The following table collects the calculated band gaps of 10 crystals that contain scandium. The calculations were carried out in Quantum ESPRESSO 7.5 at the HSE06 level. All calculations use structures relaxed beforehand with PBEsol. No calculation enters the mean atomic mass, which is given by the formula of each crystal.

| crystal | structure | band gap (eV) | mean atomic mass (u) |
|---|---|---|---|
| YScSi2O7 | C2 | 6.689 | 27 |
| ScAuO2 | P6_3/mmc | 3.005 | 68 |
| ScBN2 | P3m1 | 3.134 | 21 |
| Ba2ScNbO6 | Fm-3m | 4.235 | 51 |
| ScAl2B3N6 | P31m | 4.937 | 18 |
| KScO2 | R-3m | 5.330 | 29 |
| LuMgScO4 | I4mm | 4.218 | 44 |
| Sc2O3 | P-3m1 | 5.179 | 28 |
| ScPO4 | I4_1/amd | 6.725 | 23 |
| ScAlB2N4 | Pm | 3.550 | 19 |

The band gap ranges from 3.005 eV for ScAuO2 to 6.725 eV for ScPO4. No systematic dependence of the mean atomic mass on the band gap can be discerned among the crystals listed. The 3 crystals that contain boron have a mean band gap of 3.874 eV. For the remaining crystals the mean is 5.054 eV.

The calculations do not show which of these crystals can actually be prepared. Some have been described only theoretically.